This table holds 12 point defects in crystals that contain hafnium. For each one it gives the change in volume per atom and distance to the site's neighbours, as calculated with SevenNet-0+D3(BJ) in SevenNet 0.13.0.

| crystal | crystal structure | defect | change in volume (%) | mean distance to neighbours (Å) |
|---|---|---|---|---|
| Hf2SnSe6 | P-3m1 | P-doped, cell of 36 atoms | -1.49 | 2.5723 |
| HfSn3SeS7 | R3m | Sb-doped, cell of 48 atoms | 0.05 | 2.6073 |
| HfSn3S8 | P2/m | 6.25% As | 0.43 | 2.6299 |
| Hf3Se2S4 | Cm | As-doped, cell of 27 atoms | 0.75 | 2.6743 |
| HfSeS | P3m1 | As-doped, cell of 27 atoms | 1.06 | 2.6646 |
| HfSn2S6 | C2/m | Br-doped, cell of 27 atoms | 1.58 | 2.8192 |
| HfNb3O6 | R-3 | As-doped, cell of 40 atoms | 2.30 | 2.5110 |
| Zr2HfTiO8 | P-42m | Y-doped, cell of 24 atoms | 2.91 | 2.3368 |
| ZrHf3Se8 | P-3m1 | 12.5% I | 3.40 | 2.9627 |
| Hf3N4 | I-43d | La-doped, cell of 28 atoms | 4.12 | 2.4726 |
| ZrHf3O8 | Amm2 | La-doped, cell of 24 atoms | 6.05 | 2.3482 |
| HfO2 | CdI2 type | Se-doped, cell of 27 atoms | 11.30 | 2.6694 |

Knowing the change in volume per atom of a crystal here does not tell us much about its distance to the site's neighbours. The distance to the site's neighbours is largest for ZrHf3Se8 with 12.5% I (2.9627 Å) and smallest for Y-doped Zr2HfTiO8 (2.3368 Å).